**The shear modulus and elastic constant C11 of crystals of space group P4/mmm**

Calculations with PBEsol in the unnamed code give the shear modulus and elastic constant C11 of the 18 crystals of space group P4/mmm listed in the table below.

```
crystal	shear modulus (GPa)	C11 (GPa)
Mn6AlAuC2	115	434.5
Al4Ni5Cu	60	196.4
Ca2TiFeO6	104	331.3
TiVB2	122	363.8
SrTi2PbO6	108	333.7
LaCd2Ru2B	64	271.8
Ca2ZrTiO6	96	301.4
NbCo6Mo	121	354.8
Ba2ZrGeO6	106	300.6
Ba2HfTiO6	110	322.7
ZrZn4As2P2	37	144.0
TaAl2Rh	76	268.3
BaNaTi2O6	99	299.9
Cd2SeS	34	120.0
MgFeO2	58	343.1
SrCaRu2O6	72	332.6
Mg2AsH	41	116.8
Al2CoPt	73	232.7
```

Of all the crystals in the table, Mn6AlAuC2 has the highest elastic constant C11, 434.5 GPa, and Mg2AsH the lowest, 116.8 GPa. Crystals with a higher shear modulus tend to have a higher elastic constant C11 as well, though the rule is not without exceptions. Exceptions exist, and BaNaTi2O6 and MgFeO2 provide one. Although BaNaTi2O6 has the higher shear modulus of the two, 99 GPa against 58 GPa, its elastic constant C11 of 299.9 GPa is lower than that of MgFeO2, 343.1 GPa.